The data set covers 10 crystals that contain indium. For each crystal it gives onset of strong absorption and reflectance at 589 nm, calculated with r2SCAN (shifted to the HSE06 gap) using VASP.

\begin{tabular}{lrrr}
\hline
crystal & structure & onset of absorption above 10 per μm (eV) & reflectance at 589 nm (\%) \\
\hline
Li2GaInS4 & I-42m & 4.27 & 14.74 \\
GaInAg2S4 & I-42m & 3.05 & 19.86 \\
CuInS2 & P-4m2 & 2.52 & 22.63 \\
AlGa4In3As8 & Pm & 2.51 & 32.40 \\
In4Cu4Se5S3 & Imm2 & 2.14 & 26.36 \\
Sc2In2As3F3 & C2 & 1.85 & 36.29 \\
Ga2InAgS4 & I4/m & 1.83 & 26.00 \\
ZnIn2SnSb4 & I-42m & 1.55 & 42.18 \\
In6FeOs & Pmn2\_1 & 1.46 & 44.11 \\
In12FeOs3 & Amm2 & 1.46 & 43.50 \\
\hline
\end{tabular}

The onsets of strong absorption mostly run against the reflectances at 589 nm. A crystal with a higher reflectance at 589 nm usually has a lower onset of strong absorption. AlGa4In3As8 and Ga2InAgS4 are one exception to this. The reflectance at 589 nm of AlGa4In3As8 is higher (32.40 % against 26.00 %). Its onset of strong absorption is higher (2.51 eV against 1.83 eV).